Using SevenNet-l3i5 in SevenNet 0.13.0, I worked out the volume per atom and density for 12 crystals that contain strontium, and these calculated values make up the table below. The mean atomic mass is fixed by the formula, so it is not one of the calculated results.

<table>
<tr><th>crystal</th><th>structure</th><th>volume per atom (Å³)</th><th>mean atomic mass (u)</th><th>density (g/cm³)</th></tr>
<tr><td>Sr2TiVO6</td><td>P4/mmm</td><td>12.105</td><td>37.00</td><td>5.076</td></tr>
<tr><td>Sr2TiMnO6</td><td>P4/mmm</td><td>11.970</td><td>37.40</td><td>5.189</td></tr>
<tr><td>SrZrO3</td><td>P4/mbm</td><td>14.427</td><td>45.37</td><td>5.222</td></tr>
<tr><td>SrZrTi2O6</td><td>P4/mmm</td><td>11.744</td><td>37.06</td><td>5.240</td></tr>
<tr><td>Ba3SrNb2O9</td><td>P6_3/mmc</td><td>17.295</td><td>55.29</td><td>5.309</td></tr>
<tr><td>Sr4Cu4Se2SOF4</td><td>I4mm</td><td>17.197</td><td>55.42</td><td>5.351</td></tr>
<tr><td>BaSrNi2O4</td><td>Amm2</td><td>15.126</td><td>50.79</td><td>5.576</td></tr>
<tr><td>Sr3PbO</td><td>Pm-3m</td><td>28.453</td><td>97.21</td><td>5.673</td></tr>
<tr><td>Sr4Bi2O</td><td>I4/mmm</td><td>32.422</td><td>112.06</td><td>5.739</td></tr>
<tr><td>SrCu2As2</td><td>Fmmm</td><td>19.331</td><td>72.91</td><td>6.263</td></tr>
<tr><td>Sr2TaAlO6</td><td>Fm-3m</td><td>12.153</td><td>47.92</td><td>6.547</td></tr>
<tr><td>Sr2SnPbO6</td><td>Fm-3m</td><td>14.903</td><td>59.71</td><td>6.653</td></tr>
</table>

Sr4Bi2O comes out with the largest volume per atom in the table, 32.422 Å³, whilst SrZrTi2O6 has the smallest volume per atom, 11.744 Å³. In most cases a higher mean atomic mass goes with a larger volume per atom. Sr2SnPbO6 and Ba3SrNb2O9 are a case where the tendency fails, since Sr2SnPbO6 has the higher mean atomic mass (59.71 u compared with 55.29 u) but a volume per atom that is smaller (14.903 Å³ compared with 17.295 Å³). The mean volume per atom is 11.940 Å³ for the 3 crystals that contain titanium and 19.034 Å³ for all the others.